The density of states near the Fermi level and Fermi velocity in this table came from WC calculations run in Elk 10.4.9, one for each of the 10 elemental crystals. We did not relax the structures in these runs. That had been done beforehand with PBE.

<table>
<tr><th>crystal</th><th>DOS within 0.2 eV of the Fermi level (states/eV per atom)</th><th>mean Fermi velocity (×10⁵ m/s)</th></tr>
<tr><td>Mn (bcc)</td><td>2.09</td><td>2.6</td></tr>
<tr><td>Ni (bcc)</td><td>1.70</td><td>2.6</td></tr>
<tr><td>Sr (bcc)</td><td>1.25</td><td>2.7</td></tr>
<tr><td>Ir (hcp)</td><td>1.23</td><td>5.2</td></tr>
<tr><td>Zr (hcp)</td><td>1.03</td><td>2.9</td></tr>
<tr><td>Fe (bcc)</td><td>0.98</td><td>4.0</td></tr>
<tr><td>Ir (fcc)</td><td>0.94</td><td>7.8</td></tr>
<tr><td>Hf (hcp)</td><td>0.82</td><td>3.5</td></tr>
<tr><td>Sn (Pm-3m)</td><td>0.60</td><td>13.0</td></tr>
<tr><td>As (Pm-3m)</td><td>0.44</td><td>15.8</td></tr>
</table>

As a tendency rather than a strict rule, the crystals with the higher densities of states near the Fermi level had the lower Fermi velocities. Take Ir (hcp) and Hf. Ir (hcp) had a higher density of states near the Fermi level (1.23 states/eV per atom vs. 0.82 states/eV per atom) but a higher Fermi velocity (5.2 ×10⁵ m/s vs. 3.5 ×10⁵ m/s), which went against the trend.